For 9 crystals of the CsCl type that contain cobalt, the lattice parameter a, density and degree of spin polarisation near the Fermi level were calculated with PBE, using Quantum ESPRESSO, and the results are collected in the following table. The mean atomic mass follows from the formula and is therefore not a calculated result.

| crystal | mean atomic mass (u) | a (Å) | density (g/cm³) | degree of spin polarisation (%) |
|---|---|---|---|---|
| CoPt | 127 | 3.01 | 15.5 | 88.4 |
| TaCo | 120 | 3.08 | 13.7 | 11.2 |
| CoPd | 83 | 3.00 | 10.1 | 88.8 |
| CoMo | 77 | 3.00 | 9.5 | 20.1 |
| CoGe | 66 | 2.93 | 8.7 | 33.0 |
| MnCo | 57 | 2.85 | 8.2 | 83.0 |
| ZrCo | 75 | 3.19 | 7.7 | 16.7 |
| CoSi | 44 | 2.78 | 6.7 | 56.1 |
| BeCo | 34 | 2.59 | 6.5 | 57.3 |

- ZrCo shows the largest lattice parameter a in the table (3.19 Å), while the smallest belongs to BeCo (2.59 Å).
- As the lattice parameter a increases, the mean atomic mass mostly increases too.
- An exception is ZrCo. Its lattice parameter a of 3.19 Å exceeds the 3.01 Å of CoPt, but its mean atomic mass, 75 u, is lower than that of CoPt, 127 u.